Here are the Debye temperature, longitudinal speed of sound, Poisson's ratio and refractive index of 6 crystals of three elements. None of these values is taken from experiment: each comes from my own PBEsol calculation in the unnamed plane-wave code.

| crystal | structure | elastic Debye temperature (K) | longitudinal speed of sound (km/s) | Poisson's ratio | long-wavelength refractive index |
|---|---|---|---|---|---|
| In2SiF6 | Fm-3m | 130.50 | 2.6 | 0.42 | 1.7 |
| NaAgCl2 | Pmmm | 203.93 | 3.6 | 0.36 | 1.9 |
| Mg4TeS3 | Pm | 275.38 | 5.1 | 0.36 | 2.2 |
| ThGeO4 | I4_1/amd | 381.64 | 5.8 | 0.35 | 2.0 |
| ZnBe3Se4 | P-43m | 389.92 | 5.4 | 0.25 | 2.5 |
| PaYO4 | I4_1/amd | 465.72 | 6.2 | 0.31 | 2.3 |

- Crystals with a higher longitudinal speed of sound mostly have a higher Debye temperature as well.
- One counterexample is ThGeO4 compared with ZnBe3Se4. Its longitudinal speed of sound is higher (5.8 km/s versus 5.4 km/s), while its Debye temperature is lower (381.64 K versus 389.92 K).
- The longitudinal speed of sound is highest for PaYO4, with 6.2 km/s, and lowest for In2SiF6, with 2.6 km/s.